# Tabulated lattice parameter a, degree of spin polarisation near the Fermi level and maximum atomic spin moment for crystals of space group Fm-3m that contain oxygen

The table that follows gives calculated values of lattice parameter a, degree of spin polarisation near the Fermi level and maximum atomic spin moment for 10 crystals of space group Fm-3m that contain oxygen. All calculations were run in the unnamed code with PBE.

| crystal | a (Å) | degree of spin polarisation (%) | max. spin moment of an atom (μB) |
|---|---|---|---|
| CaLaFe2O6 | 7.64 | 50.7 | 2.58 |
| Ce2ZrCoO6 | 7.96 | 100.0 | 1.14 |
| NaLaRu2O6 | 7.84 | 4.8 | 0.86 |
| BaLaRu2O6 | 8.02 | 38.6 | 0.86 |
| Sr2MgIrO6 | 7.95 | 3.5 | 0.71 |
| Sr2MgReO6 | 7.96 | 75.6 | 0.42 |
| Ba2NaRuO6 | 8.33 | 51.1 | 0.33 |
| Ba2NaOsO6 | 8.36 | 42.5 | 0.24 |
| NaCa2OsO6 | 8.02 | 29.8 | 0.22 |
| KCa2OsO6 | 8.47 | 29.2 | 0.20 |

Of the crystals listed, KCa2OsO6 has the largest lattice parameter a, at 8.47 Å, and CaLaFe2O6 the smallest, at 7.64 Å. Broadly speaking, maximum atomic spin moment and lattice parameter a move in opposite directions: the crystals whose maximum atomic spin moment is larger mostly show a smaller lattice parameter a.

The tendency is not without exceptions. Thus BaLaRu2O6 has a larger maximum atomic spin moment than Sr2MgReO6 (0.86 μB against 0.42 μB), yet its lattice parameter a is larger: 8.02 Å compared with 7.96 Å. The 3 crystals that contain osmium have a mean lattice parameter a of 8.28 Å, compared with 7.96 Å for the rest.